Below you will find 10 crystals that contain titanium, together with their band gaps. These numbers were calculated using ABINIT 10.8.3 and PW91. These calculations start from crystal structures that had been relaxed with another method, namely PBEsol. Unlike the other columns, the mean atomic mass is simply worked out from the formula of each crystal. Whether every one of these crystals can be made is not something these calculations reveal, and some exist only on paper.

| crystal | mean atomic mass (u) | band gap (eV) |
|---|---|---|
| TiSiC2 (R3m) | 25.0 | 1.290 |
| TiCuO2 (R-3m) | 35.9 | 0.000 |
| Ti8Si7Ge (Fmmm) | 40.8 | 0.000 |
| TiWO5 (Pmc2_1) | 44.5 | 2.360 |
| ZrTiCd2O6 (R3) | 46.0 | 2.320 |
| ZrTiRuN3 (P3m1) | 47.0 | 0.000 |
| Ba2ZrTiO6 (Fm-3m) | 51.0 | 2.383 |
| Ba2ZrTiO6 (Pmm2) | 51.0 | 2.392 |
| ZrHf2TiO8 (I-4) | 52.0 | 3.455 |
| BaSrHfTiO6 (Pmmm) | 54.7 | 2.468 |

Splitting the table in two is useful here: the 7 crystals that contain oxygen average 2.197 eV in band gap, and the others average 0.430 eV. Broadly speaking, where the mean atomic mass is higher, the band gap is larger as well. Compared with TiSiC2, Ti8Si7Ge has the higher mean atomic mass (40.8 u against 25.0 u), yet its band gap of 0.000 eV is smaller than the 1.290 eV of TiSiC2.